For 7 crystals that contain fluorine, the minimum optical phonon frequency and net spin moment per atom were calculated in GPAW 26.7.0 at the PBE level and are listed below.

```
crystal            min. optical phonon at Γ (cm⁻¹)  net moment per atom (μB)
VF2 (rutile)                                 73.07                     1.000
MgMnF4 (Cmmm)                                62.93                     0.833
MnNiF4 (Cmmm)                                74.98                     0.500
Rb2NaFeF6 (Fm-3m)                            71.89                     0.500
Cs2NaFeF6 (Fm-3m)                            73.42                     0.500
FeCoF4 (Cmmm)                                73.40                     0.222
CsRbVF6 (F-43m)                            -742.76                     0.111
```

Across these crystals, minimum optical phonon frequency shows no clear dependence on net spin moment per atom. The highest minimum optical phonon frequency in the table belongs to MnNiF4 (74.98 cm⁻¹), the lowest to CsRbVF6 (-742.76 cm⁻¹).

Imaginary phonon frequencies are reported in this table as negative values. A structure with one or more of them is not stable in this form. Some of these crystals exist only on paper, and calculations like these do not tell which ones can be made.